### Band gap and electron affinity across films with (110) faces

Using GPAW with WC, the band gap and electron affinity were calculated for 6 films with (110) faces, and the results are collected below. The structures used here are those obtained from an earlier relaxation with HSE06.

| crystal | crystal structure | film | band gap (eV) | electron affinity (eV) |
|---|---|---|---|---|
| SrGeF6(110) | Fm-3m | 8.9 Å | 4.3 | 3.1 |
| GaAlAs2(110) | I-42d | 6.0 Å | 0.3 | 4.9 |
| SiN2(110) | Pa-3 | 9.4 Å | 0.7 | 4.8 |
| Ga2GeTe(110) | I-42d | 8.4 Å | 0.7 | 3.9 |
| AlInP2(110) | I-42d | 8.0 Å | 1.5 | 4.0 |
| ZnBeTe2(110) | I-42d | 4.1 Å | 2.8 | 2.9 |

Band gap and electron affinity broadly run against each other in this set, with a larger band gap usually matched by a smaller electron affinity. The tendency does not hold for SrGeF6(110) compared with ZnBeTe2(110). Although the band gap of SrGeF6(110) is larger, 4.3 eV as opposed to 2.8 eV, its electron affinity of 3.1 eV is larger than the 2.9 eV of ZnBeTe2(110). Of all entries, the electron affinity is largest for GaAlAs2(110), at 4.9 eV, and smallest for ZnBeTe2(110), at 2.9 eV.